### Crystals that contain nickel: calculated Fermi velocities

For 14 crystals that contain nickel, the Fermi velocities listed in the table are results of calculations carried out with VASP 6.6.1 at the PBE level. The crystal structures used here had previously been relaxed with PBEsol. The mean atomic mass given in the table is not a calculated result but follows directly from the chemical formula.

<table>
<tr><th>crystal</th><th>structure</th><th>mean Fermi velocity (×10⁵ m/s)</th><th>mean atomic mass (u)</th></tr>
<tr><td>Al3Ni</td><td>C2/m</td><td>6.576</td><td>35</td></tr>
<tr><td>NiSi</td><td>Pmmn</td><td>5.780</td><td>43</td></tr>
<tr><td>CoNiPt2</td><td>Pmmm</td><td>3.186</td><td>127</td></tr>
<tr><td>InNiSn</td><td>Amm2</td><td>7.057</td><td>97</td></tr>
<tr><td>CoNiCu</td><td>I4mm</td><td>3.218</td><td>60</td></tr>
<tr><td>Co2NiPt</td><td>P3m1</td><td>3.587</td><td>93</td></tr>
<tr><td>NiBi</td><td>NiAs type</td><td>6.330</td><td>134</td></tr>
<tr><td>TaAl2Ni</td><td>I4/mmm</td><td>2.648</td><td>73</td></tr>
<tr><td>TiNi</td><td>P4/nmm</td><td>2.085</td><td>53</td></tr>
<tr><td>NiCuAgSn</td><td>F-43m</td><td>8.515</td><td>87</td></tr>
<tr><td>CoNiSi2</td><td>P4/mmm</td><td>4.097</td><td>43</td></tr>
<tr><td>NiCu</td><td>I4_1/amd</td><td>2.084</td><td>61</td></tr>
<tr><td>Ni2AuSn</td><td>Heusler</td><td>6.811</td><td>108</td></tr>
<tr><td>NiCu2Ag</td><td>I4/mmm</td><td>5.876</td><td>73</td></tr>
</table>

- Across the table, the Fermi velocity and the mean atomic mass appear largely unrelated.
- Although the Fermi velocities of CoNiPt2 (3.186 ×10⁵ m/s) and CoNiCu (3.218 ×10⁵ m/s) are almost equal, their mean atomic masses differ markedly, at 127 u and 60 u.
- For the 3 crystals that contain tin, the mean Fermi velocity comes to 7.461 ×10⁵ m/s, and for the remaining crystals to 4.133 ×10⁵ m/s.